Calculated minimum direct gaps of crystals that contain oxygen

We report calculated minimum direct gaps for 10 crystals that contain oxygen. Calculations used TPSS in VASP. Crystal structures were relaxed beforehand with PBE. The mean atomic mass is not a calculated quantity. It follows directly from the chemical formula.

| crystal | structure | minimum direct gap (eV) | mean atomic mass (u) |
|---|---|---|---|
| SiO2 | P4_12_12 | 5.888 | 20.0 |
| SiO2 | P3_221 | 6.308 | 20.0 |
| TiO2 | Pbca | 2.429 | 26.6 |
| AlInO3 | R-3c | 2.031 | 38.0 |
| ZrO2 | I4_1/amd | 4.234 | 41.1 |
| Sr2TiSnO6 | P4/mbm | 2.056 | 43.8 |
| KLaZr2O6 | Pmma | 3.551 | 45.6 |
| ZrHfSn2O8 | C2/m | 2.215 | 52.9 |
| Na2PtO2 | Immm | 2.049 | 54.6 |
| PbTiO3 | cubic perovskite | 1.671 | 60.6 |

Crystals with a higher mean atomic mass tend to have a smaller minimum direct gap. KLaZr2O6 deviates from this trend: its mean atomic mass (45.6 u) exceeds that of AlInO3 (38.0 u), yet its minimum direct gap (3.551 eV) is larger than that of AlInO3 (2.031 eV).